## Electron affinity, band gap and ionisation energy of films with (100) faces

In this section I turn to 14 films with (100) faces. Their electron affinity, band gap and ionisation energy, as listed below, come from calculations with HSEsol that I carried out in VASP 6.6.1. The atomic positions and cell shapes are those obtained by an earlier relaxation with PBE.

```
crystal,crystal structure,film,electron affinity (eV),band gap (eV),ionisation energy (eV)
HfTiO4(100),Pmn2_1,5.9 Å,3.0,5.7,8.8
Al2O3(100),C2/m,17.4 Å,2.3,6.0,8.2
ZrTiO4(100),I-4m2,7.8 Å,3.5,4.4,7.9
ZrGeO4(100),I-4m2,5.8 Å,3.5,4.1,7.6
AuPS4(100),I-4,6.6 Å,5.1,1.9,6.9
AlB2N3(100),Imm2,6.8 Å,3.0,3.5,6.5
ZrO2(100),P4_2/nmc,9.1 Å,1.8,4.3,6.1
In2TeS(100),Pmn2_1,4.3 Å,4.3,1.7,6.0
TiBrCl(100),P4/nmm,11.5 Å,3.1,2.8,5.9
AlGa2As3(100),I-4m2,4.1 Å,3.6,2.3,5.9
Ga4InAs5(100),Imm2,4.1 Å,3.5,2.2,5.7
InTe(100),I4/mcm,8.6 Å,4.5,1.0,5.5
Na4MgTe2Cl2(100),I4/mmm,5.9 Å,2.5,2.8,5.3
RbCuTe(100),P4/nmm,7.1 Å,2.0,1.7,3.7
```

Of the crystals in the table, Al2O3(100) has the largest band gap, 6.0 eV, and InTe(100) the smallest, 1.0 eV. There is a tendency, though not a strict one, for the band gap to increase with the ionisation energy. I note an exception in In2TeS(100) and Na4MgTe2Cl2(100). Although In2TeS(100) has a higher ionisation energy (6.0 eV) than Na4MgTe2Cl2(100) (5.3 eV), its band gap of 1.7 eV is smaller than the 2.8 eV found for Na4MgTe2Cl2(100). I find another exception in AuPS4(100) and TiBrCl(100). With an ionisation energy of 6.9 eV, AuPS4(100) exceeds TiBrCl(100) (5.9 eV), but the band gap of AuPS4(100), 1.9 eV, is smaller than the 2.8 eV found for TiBrCl(100).